Calculated minimum direct gaps of crystals that contain sulfur

Calculations with HSE06 in VASP 6.6.1 provided the minimum direct gaps of 10 crystals that contain sulfur, which are listed in the table below. Before these calculations, all structures were relaxed with r2SCAN. The mean atomic mass in the table is not a calculated result but follows directly from the chemical formula. Whether each of these crystals can actually be made is not established by such calculations. Some are known only on paper.

```
crystal       structure  mean atomic mass (u)  minimum direct gap (eV)
Li4SiGeS6            P1                 26.74                     3.91
MgZn2S3          Cmc2_1                 41.87                     3.73
MgZn3S4            P3m1                 43.59                     3.52
MgZn3Se2S2         P3m1                 55.31                     2.77
ZnCdSeS             R3m                 72.21                     2.20
MgS2               R-3m                 29.48                     2.18
Na2HgSnTe2S2       Fmm2                 85.58                     0.97
Cd5TeSeS3           R3m                 86.48                     0.66
Ca3GeS            Pm-3m                 44.98                     0.54
Pb6Te3SeS2         Pmmm                147.42                     0.50
```

- Crystals with a higher mean atomic mass tend to have a smaller minimum direct gap.
- MgZn3S4 and MgS2 run against this tendency. MgZn3S4 has the higher mean atomic mass of the two (43.59 u and 29.48 u), while its minimum direct gap is larger (3.52 eV and 2.18 eV).
- With 3.91 eV, the minimum direct gap of Li4SiGeS6 is the largest in the table. That of Pb6Te3SeS2, 0.50 eV, is the smallest.
- The mean minimum direct gap is 0.71 eV among the 3 crystals that contain tellurium and 2.69 eV among the others.